### Comparison of crystals of space group Pm by formation energy, minimum direct gap and mean nearest-neighbour distance

We calculated the formation energy, minimum direct gap and mean nearest-neighbour distance for 8 crystals of space group Pm using LDA in SIESTA, and the results are gathered in the table.

```json
[
  {"crystal": "ZnBe3O4", "formation energy (eV/atom)": -2.65, "minimum direct gap (eV)": 3.89, "mean nearest-neighbour distance (Å)": 1.66},
  {"crystal": "TaV2SbO10", "formation energy (eV/atom)": -2.44, "minimum direct gap (eV)": 1.56, "mean nearest-neighbour distance (Å)": 1.80},
  {"crystal": "In4SeS3", "formation energy (eV/atom)": -0.62, "minimum direct gap (eV)": 1.27, "mean nearest-neighbour distance (Å)": 2.55},
  {"crystal": "W2Mo2Se7S", "formation energy (eV/atom)": -0.72, "minimum direct gap (eV)": 1.08, "mean nearest-neighbour distance (Å)": 2.49},
  {"crystal": "Mo4Te2Se3S3", "formation energy (eV/atom)": -0.73, "minimum direct gap (eV)": 1.05, "mean nearest-neighbour distance (Å)": 2.48},
  {"crystal": "ZnCd2HgS4", "formation energy (eV/atom)": -0.65, "minimum direct gap (eV)": 0.86, "mean nearest-neighbour distance (Å)": 2.41},
  {"crystal": "ZrSeS2", "formation energy (eV/atom)": -1.36, "minimum direct gap (eV)": 0.60, "mean nearest-neighbour distance (Å)": 2.41},
  {"crystal": "Ge2Sb4Te7Se", "formation energy (eV/atom)": -0.13, "minimum direct gap (eV)": 0.28, "mean nearest-neighbour distance (Å)": 2.95}
]
```

By and large, the mean nearest-neighbour distance and the formation energy rise together here: where the mean nearest-neighbour distance is larger, the formation energy is usually higher too. Mo4Te2Se3S3 runs against this trend. Its mean nearest-neighbour distance is larger than that of ZnCd2HgS4 (2.48 Å against 2.41 Å), yet its formation energy is lower (-0.73 eV/atom against -0.65 eV/atom).

At -0.13 eV/atom, Ge2Sb4Te7Se tops the table in formation energy, while ZnBe3O4 sits at the bottom with -2.65 eV/atom. The 5 crystals that contain selenium have a mean formation energy of -0.71 eV/atom. The others average -1.91 eV/atom.